Gap between filled and empty levels and defect formation energy of point defects in crystals that contain oxygen

PBEsol calculations with GPAW 26.7.0 were performed for 10 point defects in crystals that contain oxygen, and the resulting gap between filled and empty levels and defect formation energy are given in the table.

```json
[
  {"crystal": "Ba2LaTaO6", "crystal structure": "C2/m", "defect": "Ta interstitial, cell of 31 atoms", "gap between filled and empty levels (eV)": 0.00, "defect formation energy (eV)": 7.05},
  {"crystal": "Y2TaNbO8", "crystal structure": "C2", "defect": "Nb interstitial, cell of 25 atoms", "gap between filled and empty levels (eV)": 0.14, "defect formation energy (eV)": 3.10},
  {"crystal": "LaLuCO", "crystal structure": "R3m", "defect": "Lu vacancy, cell of 27 atoms", "gap between filled and empty levels (eV)": 0.00, "defect formation energy (eV)": 5.79},
  {"crystal": "HfTiO4", "crystal structure": "P2_1", "defect": "O interstitial, cell of 25 atoms", "gap between filled and empty levels (eV)": 2.43, "defect formation energy (eV)": 1.68},
  {"crystal": "SnSiO4", "crystal structure": "Cmmm", "defect": "Si vacancy, +2% biaxial strain in the (001) plane, cell of 23 atoms", "gap between filled and empty levels (eV)": 0.00, "defect formation energy (eV)": 13.49},
  {"crystal": "SiO2", "crystal structure": "C2", "defect": "O vacancy (site 3 of 5), cell of 23 atoms", "gap between filled and empty levels (eV)": 4.84, "defect formation energy (eV)": 1.31},
  {"crystal": "Mg2SiGeO6", "crystal structure": "R3", "defect": "O vacancy (site 1 of 2), cell of 39 atoms", "gap between filled and empty levels (eV)": 2.91, "defect formation energy (eV)": 5.92},
  {"crystal": "MgZn3O4", "crystal structure": "Pm-3m", "defect": "O vacancy (next to 2 Mg and 4 Zn), cell of 31 atoms", "gap between filled and empty levels (eV)": 1.44, "defect formation energy (eV)": 4.77},
  {"crystal": "WO3", "crystal structure": "P4/mmm", "defect": "W vacancy, +2% biaxial strain in the (001) plane, cell of 31 atoms", "gap between filled and empty levels (eV)": 0.00, "defect formation energy (eV)": 9.40},
  {"crystal": "MgMoH2O5", "crystal structure": "P-1", "defect": "O vacancy (site 3 of 5), cell of 35 atoms", "gap between filled and empty levels (eV)": 1.02, "defect formation energy (eV)": 5.29}
]
```

In most cases, the gap between filled and empty levels is smaller where the defect formation energy is higher. An exception is provided by the O vacancy in Mg2SiGeO6 and the Nb interstitial in Y2TaNbO8: the O vacancy in Mg2SiGeO6 has the higher defect formation energy (5.92 eV against 3.10 eV), yet its gap between filled and empty levels is larger (2.91 eV against 0.14 eV). The 3 crystals that contain silicon show a mean gap between filled and empty levels of 2.58 eV, compared with 0.72 eV for the remaining ones. The defect energies are calculated for neutral defects, with atoms exchanged with the pure elements.